Below are the mean nearest-neighbour distance, elastic constant C44 and band gap of 9 crystals that contain strontium. These were computed, not measured. We used r2SCAN as run in VASP.

```
crystal,structure,mean nearest-neighbour distance (Å),C44 (GPa),band gap (eV)
SrHg2,P6/mmm,3.1037,13.2,0.0
SrNiO2,P4/mmm,2.0934,63.1,0.0
SrMoO3,cubic perovskite,2.1533,70.0,0.0
SrCd2Sb2,P-3m1,2.9936,14.8,0.3
SrCu2S2,I4/mmm,2.5413,15.0,1.4
Sr2NbAlO6,Fm-3m,2.0873,129.0,3.5
SrI2,fluorite,3.4831,2.5,3.6
SrSiO3,cubic perovskite,1.9829,238.5,3.7
SrBr2,fluorite,3.2081,6.2,4.8
```

The elastic constant C44 ranged from 2.5 GPa for SrI2 to 238.5 GPa for SrSiO3. A larger mean nearest-neighbour distance generally went with a lower elastic constant C44. This was a tendency, not a strict rule. An exception appeared with SrMoO3. Its mean nearest-neighbour distance of 2.1533 Å exceeded the 2.0934 Å of SrNiO2. Its elastic constant C44 of 70.0 GPa was nonetheless higher than that of SrNiO2, which was 63.1 GPa. The 4 crystals that contain oxygen had a mean elastic constant C44 of 125.2 GPa. The others averaged 10.3 GPa.